## Results for crystals that contain vanadium: densities of states near the Fermi level

Here we summarize revPBE calculations in FLEUR of the densities of states near the Fermi level for 10 crystals that contain vanadium. The structures used here come from an earlier relaxation with PBEsol. The column with the mean atomic mass needs no calculation, since it follows from the formula.

```json
[
  {"crystal": "VMn4Cr2W", "structure": "R-3m", "DOS within 0.2 eV of the Fermi level (states/eV per atom)": 1.282, "mean atomic mass (u)": 70},
  {"crystal": "V3Mn3Sn2", "structure": "P-6m2", "DOS within 0.2 eV of the Fermi level (states/eV per atom)": 0.893, "mean atomic mass (u)": 69},
  {"crystal": "HfVSiGe", "structure": "Pmm2", "DOS within 0.2 eV of the Fermi level (states/eV per atom)": 0.676, "mean atomic mass (u)": 83},
  {"crystal": "ZrTi2VSi4", "structure": "Cmmm", "DOS within 0.2 eV of the Fermi level (states/eV per atom)": 0.610, "mean atomic mass (u)": 44},
  {"crystal": "TiVSiGe", "structure": "Pmm2", "DOS within 0.2 eV of the Fermi level (states/eV per atom)": 0.594, "mean atomic mass (u)": 50},
  {"crystal": "TaVSiGe", "structure": "Pmm2", "DOS within 0.2 eV of the Fermi level (states/eV per atom)": 0.491, "mean atomic mass (u)": 83},
  {"crystal": "V4MoAs4C", "structure": "P3m1", "DOS within 0.2 eV of the Fermi level (states/eV per atom)": 0.481, "mean atomic mass (u)": 61},
  {"crystal": "V2Co3Si4", "structure": "P-3m1", "DOS within 0.2 eV of the Fermi level (states/eV per atom)": 0.347, "mean atomic mass (u)": 43},
  {"crystal": "Hf4VC5", "structure": "R-3m", "DOS within 0.2 eV of the Fermi level (states/eV per atom)": 0.282, "mean atomic mass (u)": 82},
  {"crystal": "Ta2V2CrN5", "structure": "P3m1", "DOS within 0.2 eV of the Fermi level (states/eV per atom)": 0.241, "mean atomic mass (u)": 59}
]
```

The density of states near the Fermi level and the mean atomic mass do not show any clear connection across these crystals.